**Calculated density and formation energy of crystals that contain carbon**

Below, 8 crystals that contain carbon are listed together with their density and formation energy. All values were obtained from calculations with PET-OMAD-S in UPET.

| crystal | structure | density (g/cm³) | formation energy (eV/atom) |
|---|---|---|---|
| Zr3HfCN3 | Amm2 | 8.8 | -1.7610 |
| Ti4CN3 | Pm-3m | 5.4 | -1.7391 |
| Hf2TiCN2 | P3m1 | 11.2 | -1.6599 |
| ZrTa3C4 | Pm-3m | 12.5 | -0.7730 |
| ZrTa4WC6 | P3m1 | 13.4 | -0.6090 |
| TaV3C4 | Pm-3m | 8.4 | -0.5232 |
| Si12GeC3 | Pm | 2.9 | 0.2185 |
| PbC3 | P-4m2 | 8.6 | 1.6250 |

- The formation energy and the density vary largely independently of each other in the table.
- Among the crystals listed, PbC3 has the highest formation energy, at 1.6250 eV/atom, and Zr3HfCN3 the lowest, at -1.7610 eV/atom.
- Crystals that contain nitrogen, 3 in number, average -1.7200 eV/atom in formation energy, while the remaining crystals average -0.0123 eV/atom.